The numbers below are calculated, not measured: maximum atomic spin moment and maximum gap near the Fermi level for 10 point defects in crystals that contain tellurium, obtained with r2SCAN+rVV10 in the unnamed plane-wave code. Before these calculations, the structures had been relaxed with a different method, r2SCAN.

| crystal | crystal structure | defect | max. spin moment of an atom (μB) | max. gap near the Fermi level (eV) |
|---|---|---|---|---|
| Ga2Ag2TeS3 | C2 | Pb-doped, cell of 32 atoms | 0.155 | 0.782 |
| Mg2AlAgTe4 | I-42m | Sb-doped, cell of 40 atoms | 0.260 | 1.566 |
| SrGa2Te2Se2 | Cccm | Sb-doped, cell of 28 atoms | 0.316 | 0.652 |
| MgZn6Te2Se5 | R3m | Sb-doped, cell of 42 atoms | 0.353 | 0.625 |
| CuPb2TeO6 | I4/m | P-doped, cell of 50 atoms | 0.636 | 0.360 |
| Na2Cu2TeO6 | C2/m | Na vacancy, cell of 32 atoms | 0.678 | 0.883 |
| Sr2NiTeO6 | I4/m | Ca-doped, cell of 50 atoms | 1.668 | 1.827 |
| AlCd2AgTe4 | Amm2 | 25% Fe | 3.390 | 0.349 |
| Li4Nb3Mn3Te2O16 | Cm | Li vacancy (site 1 of 4), cell of 27 atoms | 4.057 | 0.785 |
| Cs2MnTe2 | C2/c | K-doped, cell of 30 atoms | 4.352 | 2.516 |

In this table I can't see any clear relation between maximum gap near the Fermi level and maximum atomic spin moment.